### Table of electron affinity, minimum direct gap and ionisation energy for films with (110) faces

Calculations with HSEsol, performed in VASP, provide the electron affinity, minimum direct gap and ionisation energy of the 9 films with (110) faces tabulated below. The geometries were not optimized with the present method. They had been relaxed with LDA in advance.

\begin{tabular}{lrrrrr}
\hline
crystal & crystal structure & film & electron affinity (eV) & minimum direct gap (eV) & ionisation energy (eV) \\
\hline
YScAl2N4(110) & – & 8 Å, Y at the surface & 1.470 & 0.93 & 2.40 \\
InSb(110) & zinc blende & 18.2 Å & 3.846 & 1.09 & 4.93 \\
ZnSnSb2(110) & I-42d & 4.4 Å & 4.225 & 1.35 & 5.20 \\
LuScAl2N4(110) & – & 8 Å, Lu at the surface & 1.508 & 1.58 & 3.09 \\
SnS2(110) & I-42d & 7.6 Å & 4.614 & 2.31 & 6.92 \\
ScAl2GaN4(110) & – & 8 Å, Ga at the surface & 3.232 & 2.49 & 5.52 \\
ScAlN2(110) & – & 8 Å, Sc at the surface & 1.709 & 2.51 & 4.22 \\
RbKCl2(110) & P4/mmm & 6.3 Å & 0.981 & 6.03 & 7.01 \\
SiO2(110) & C222\_1 & 4.3 Å & 2.326 & 7.45 & 9.77 \\
\hline
\end{tabular}

As a rule, though not without exceptions, a higher ionisation energy is accompanied by a larger minimum direct gap. A counterexample is provided by InSb(110) and LuScAl2N4(110). The former has the higher ionisation energy, 4.93 eV as opposed to 3.09 eV, but the smaller minimum direct gap, 1.09 eV as opposed to 1.58 eV. Another case of this kind concerns ZnSnSb2(110) and ScAlN2(110). The ionisation energy of ZnSnSb2(110), at 5.20 eV, is higher than the 4.22 eV found for ScAlN2(110). Nevertheless, its minimum direct gap is smaller, with 1.35 eV compared with 2.51 eV.